## Table of energy above the bulk and mean nearest-neighbour distance for sheets that contain hafnium

This table covers 12 sheets that contain hafnium. It gives their energy above the bulk and mean nearest-neighbour distance, calculated with PBE+D3(BJ). The program was GPAW 26.7.0.

```
crystal              form  energy above the bulk (J/m²)  mean nearest-neighbour distance (Å)
ZrHfS6       single layer                          0.40                               2.3435
Hf3TiS8      single layer                          0.42                               2.4960
Hf2PS2Cl         2 layers                          0.41                               2.5328
ZrHfP2Cl2    single layer                          0.36                               2.5655
ZrHf2TeS5    single layer                          0.38                               2.5704
HfSnSeS3         2 layers                          0.36                               2.5734
HfSeS            4 layers                          0.44                               2.5850
Hf3Te2Se2S2      2 layers                          0.40                               2.6275
ZrHfTaSe6    single layer                          0.51                               2.6338
HfSn2Se5S    single layer                          0.35                               2.6627
ZrHf2Se6         2 layers                          0.45                               2.6703
HfSbCl       single layer                          0.41                               2.7442
```

Sorting by mean nearest-neighbour distance gives no clear order in the energy above the bulk. ZrHfTaSe6 has the highest energy above the bulk in the table, 0.51 J/m². HfSn2Se5S has the lowest energy above the bulk, 0.35 J/m². HfSnSeS3 and HfSeS have nearly the same mean nearest-neighbour distance: 2.5734 Å and 2.5850 Å. Their energy above the bulk differs clearly: 0.36 J/m² and 0.44 J/m².